### Point defects in crystals that contain nitrogen: outward shift of the neighbours, defect formation energy and maximum shift of a host atom

We calculated the outward shift of the neighbours, defect formation energy and maximum shift of a host atom for 10 point defects in crystals that contain nitrogen with MACE-MPA-0+D3(BJ) in MACE 0.3.16, and the results are listed below.

| crystal | crystal structure | defect | mean outward shift of neighbours (Å) | defect formation energy (eV) | max. shift of a host atom (Å) |
|---|---|---|---|---|---|
| AlGa2N3 | P3m1 | Ga vacancy (site 3 of 4), cell of 35 atoms | 0.22 | 7.0 | 0.3 |
| SiGe4SnN8 | R3m | Ge vacancy (4-fold site), cell of 27 atoms | 0.08 | 6.6 | 0.2 |
| Sc5InN6 | C2/m | N vacancy (next to 6 Sc), cell of 23 atoms | 0.07 | 4.3 | 0.1 |
| Si2Ge3SnN8 | Pm | N vacancy (site 4 of 8), cell of 27 atoms | -0.10 | 3.4 | 0.4 |
| YAl2GaN4 | P3m1 | N vacancy (next to 1 Al), cell of 31 atoms | 0.04 | 3.3 | 0.1 |
| ZnH4SeN2 | P2_1 | N-on-Se antisite, cell of 32 atoms | -0.23 | 2.5 | 0.5 |
| GaAlN2 | Pm | Ga-on-Al antisite (site 2 of 4), cell of 32 atoms | 0.05 | 1.9 | 0.1 |
| Ga5As3N2 | Imm2 | Ga vacancy (next to 4 As), cell of 29 atoms | -0.33 | 1.6 | 0.5 |
| GaInN2 | P3m1 | N vacancy (next to 1 Ga and 3 In), cell of 35 atoms | -0.14 | 1.2 | 0.2 |
| Sc3InN4 | I4/mmm | Sc-on-In antisite, cell of 32 atoms | -0.05 | -4.7 | 0.1 |

The highest defect formation energy belongs to the Ga vacancy in AlGa2N3 (7.0 eV), and the lowest to the Sc-on-In antisite in Sc3InN4 (-4.7 eV). Crystals with a higher defect formation energy mostly have a larger outward shift of the neighbours as well. The N vacancy in Si2Ge3SnN8 and the Ga-on-Al antisite in GaAlN2 go against this. With 3.4 eV, the N vacancy in Si2Ge3SnN8 has the higher defect formation energy (for the Ga-on-Al antisite in GaAlN2 it is 1.9 eV), but the outward shift of the neighbours of the N vacancy in Si2Ge3SnN8, -0.10 Å, is smaller than that of the Ga-on-Al antisite in GaAlN2, 0.05 Å.

For these defect energies, the defects are neutral and the atoms are exchanged with the pure elements.